**Density of states near the Fermi level, band gap, mean nearest-neighbour distance and energy above the bulk of sheets that contain iodine**

In this example, 9 sheets that contain iodine are compared. Their density of states near the Fermi level, band gap, mean nearest-neighbour distance and energy above the bulk were calculated with PBE+D3(BJ), using VASP.

| crystal | form | DOS within 0.2 eV of the Fermi level (states/eV per atom) | band gap (eV) | mean nearest-neighbour distance (Å) | energy above the bulk (J/m²) |
|---|---|---|---|---|---|
| LaYC2I2 | 2 layers | 0.295 | 0.0 | 2.3019 | 0.26 |
| NbWI2N2 | 2 layers | 0.402 | 0.0 | 2.3094 | 0.75 |
| RhAsI | 2 layers | 0.585 | 0.0 | 2.5502 | 0.85 |
| IrAsI | 3 layers | 0.551 | 0.0 | 2.5589 | 0.84 |
| Hg2PI | single layer | 0.047 | 0.0 | 2.6163 | 0.29 |
| W4As3Te2I3 | 2 layers | 0.459 | 0.0 | 2.6352 | 0.61 |
| Ti5AlI2 | single layer | 1.019 | 0.0 | 2.7938 | 0.44 |
| Ce2TeI2 | single layer | 2.585 | 0.0 | 3.1483 | 0.27 |
| LaCeTeI2 | single layer | 1.446 | 0.0 | 3.1685 | 0.26 |

A larger mean nearest-neighbour distance mostly goes with a higher density of states near the Fermi level in this table, but not in every case. Not all crystals follow the trend, as Hg2PI and NbWI2N2 show. The mean nearest-neighbour distance is larger for Hg2PI (2.6163 Å versus 2.3094 Å), but the density of states near the Fermi level of Hg2PI, 0.047 states/eV per atom, is lower than that of NbWI2N2, 0.402 states/eV per atom. Of all crystals in the table, LaCeTeI2 has the largest mean nearest-neighbour distance, 3.1685 Å, while LaYC2I2 has the smallest mean nearest-neighbour distance, 2.3019 Å.